### Sheets that contain selenium and their electron affinity and ionisation energy

In this section I turn to 6 sheets that contain selenium. Their electron affinity and ionisation energy, as listed below, come from calculations with revTPSS that I carried out in VASP. The geometries come from an earlier relaxation with PBE.

```
crystal      electron affinity (eV)  ionisation energy (eV)
SbAsTe2Se                      4.30                     5.0
Hf3Te2SeS3                     4.79                     5.1
Hf3TeSe2S3                     4.91                     5.5
Zr3Se5S                        5.16                     5.8
Re3Te2Se2Br                    5.07                     6.0
SnSe2                          5.31                     6.2
```

Of the crystals in the table, SnSe2 has the highest ionisation energy, 6.2 eV, and SbAsTe2Se the lowest, 5.0 eV. There is a tendency, though not a strict one, for the electron affinity to increase with the ionisation energy. A counterexample: Re3Te2Se2Br (ionisation energy 6.0 eV, electron affinity 5.07 eV) and Zr3Se5S (ionisation energy 5.8 eV, electron affinity 5.16 eV). The ionisation energy of Re3Te2Se2Br is higher, yet its electron affinity is smaller.